## Calculated shear modulus, Poisson's ratio and density for crystals that contain tungsten

Calculations with PET-OMat-S in UPET 0.3.1 supplied the shear modulus, Poisson's ratio and density for the 10 crystals that contain tungsten listed here.

| crystal | shear modulus (GPa) | Poisson's ratio | density (g/cm³) |
|---|---|---|---|
| TaV2W (Heusler) | 29 | 0.43 | 12.708 |
| V2WMo (Heusler) | 51 | 0.40 | 10.872 |
| TiTaW2 (Cmm2) | 56 | 0.37 | 14.751 |
| Cu3W4 (Fmm2) | 61 | 0.37 | 15.104 |
| Ti2NiW (P4/mmm) | 52 | 0.36 | 9.441 |
| AgIrW2 (Pmm2) | 103 | 0.32 | 17.658 |
| NbW2Mo (P4mm) | 102 | 0.32 | 13.974 |
| Zr3WN4 (Pm-3m) | 108 | 0.32 | 9.177 |
| NbW2CN2 (Cm) | 133 | 0.31 | 12.223 |
| TaW6Mo (R-3m) | 124 | 0.31 | 17.540 |

The highest shear modulus in the table belongs to NbW2CN2 (133 GPa), the lowest to TaV2W (29 GPa). Broadly speaking, shear modulus and Poisson's ratio move in opposite directions in this table. The tendency does not hold everywhere. For Cu3W4, the shear modulus is 61 GPa, above the 52 GPa of Ti2NiW, but the Poisson's ratio of Cu3W4, 0.37, is higher than that of Ti2NiW, 0.36.